**Calculated change in volume per atom and maximum atomic spin moment for a set of magnesium-doped crystals**

For 11 magnesium-doped crystals, the change in volume per atom and maximum atomic spin moment were computed with PBEsol in VASP. The table shows them.

\begin{tabular}{lrrrr}
\hline
crystal & crystal structure & defect & change in volume (\%) & max. spin moment of an atom (μB) \\
\hline
YTaO4 & C2/c & Mg-doped, cell of 24 atoms & -1.7 & 0.1 \\
ScAlGaInO6 & R3 & Mg-doped, cell of 40 atoms & -1.0 & 0.1 \\
Sc2AlInO6 & R3 & Mg-doped, cell of 40 atoms & -0.5 & 0.1 \\
FeBO3 & R-3c & Mg-doped, cell of 40 atoms & -0.1 & 3.8 \\
HfO2 & Pca2\_1 & Mg-doped, cell of 24 atoms & 0.4 & 0.4 \\
Ba2CoWO6 & Fm-3m & Mg-doped, cell of 40 atoms & 0.5 & 2.6 \\
LaCuO2 & R-3m & Mg-doped, cell of 32 atoms & 0.6 & 0.1 \\
AlN & wurtzite & Mg-doped, −0.5\% biaxial strain in the (0001) plane, cell of 36 atoms & 0.8 & 0.1 \\
CoAgO2 & P6\_3/mmc & Mg-doped, cell of 32 atoms & 1.1 & 0.2 \\
GaBO3 & R-3c & Mg-doped, cell of 40 atoms & 1.2 & 0.1 \\
Al4GeO8 & C2/m & Mg-doped, cell of 26 atoms & 2.3 & 0.2 \\
\hline
\end{tabular}

The change in volume per atom is largest for Mg-doped Al4GeO8 (2.3 %) and smallest for Mg-doped YTaO4 (-1.7 %). Sorting by maximum atomic spin moment does not sort the change in volume per atom in any recognizable way.